The densities of states near the Fermi level in this table rest on calculations with PBE in FLEUR and cover 11 crystals of two elements. The calculations use crystal structures relaxed beforehand with another method, r2SCAN. Unlike the other columns, the mean atomic mass follows directly from the formula, not from the calculations.

```
crystal	DOS within 0.2 eV of the Fermi level (states/eV per atom)	mean atomic mass (u)
Ta3Al (P6_3/mmc)	1.338	142.5
TaRu (P4/mmm)	1.002	141.0
CuPt (CsCl type)	1.049	129.3
PdTe2 (CdI2 type)	0.487	120.5
NbAg (CsCl type)	0.884	100.4
Al3Pt2 (P-3m1)	0.173	94.2
Ti3Pt (Pm-3n)	1.230	84.7
Al3Au (P6_3/mmc)	0.445	69.5
AlCu (C2/m)	0.206	45.3
AlCu (R-3m)	0.328	45.3
YC2 (P6/mmm)	0.462	37.6
```

The table places Ta3Al at the top in density of states near the Fermi level with 1.338 states/eV per atom and Al3Pt2 at the bottom with 0.173 states/eV per atom. As a rule, the mean atomic mass is higher where the density of states near the Fermi level is higher, with some exceptions.

YC2 runs against this trend. Its density of states near the Fermi level is higher than that of Al3Pt2 (0.462 states/eV per atom against 0.173 states/eV per atom), yet its mean atomic mass is lower (37.6 u against 94.2 u). A further exception involves Ti3Pt and PdTe2: Ti3Pt has the higher density of states near the Fermi level (1.230 states/eV per atom against 0.487 states/eV per atom), yet its mean atomic mass of 84.7 u is lower than the 120.5 u of PdTe2.